Computed minimum direct gap, ionisation energy and electron affinity for films with (110) faces

The table below lists the minimum direct gap, ionisation energy and electron affinity of 8 films with (110) faces, as calculated with LDA in SIESTA. All calculations start from structures that had previously been relaxed with r2SCAN.

| crystal | crystal structure | film | minimum direct gap (eV) | ionisation energy (eV) | electron affinity (eV) |
|---|---|---|---|---|---|
| ZrTiO4(110) | C2/m | 7.4 Å | 3.31 | 7.31 | 4.11 |
| CaBrCl(110) | P2/m | 3.5 Å | 4.16 | 6.37 | 2.22 |
| GaN(110) | zinc blende | 6.4 Å | 1.80 | 5.98 | 4.31 |
| Mg2SeS(110) | P4/mmm | 8.0 Å | 2.13 | 5.58 | 3.46 |
| NaLiSiH6(110) | F-43m | 5.0 Å | 2.13 | 4.91 | 2.86 |
| Pb2TeSe(110) | P4mm | 6.3 Å | 1.05 | 4.80 | 3.76 |
| Sr2SeS(110) | P4/mmm | 6.2 Å | 2.69 | 4.40 | 1.72 |
| ScNiSb(110) | half-Heusler | 12.8 Å | 0.18 | 3.85 | 3.67 |

Crystals with a higher ionisation energy tend to have a larger minimum direct gap as well, although the relation is not strict. This does not hold for GaN(110) and Sr2SeS(110). The ionisation energy is 5.98 eV for GaN(110) and 4.40 eV for Sr2SeS(110), while the minimum direct gap is 1.80 eV and 2.69 eV, so the minimum direct gap of GaN(110) is smaller. At the upper end of the range, CaBrCl(110) reaches a minimum direct gap of 4.16 eV. At the lower end stands ScNiSb(110), with 0.18 eV.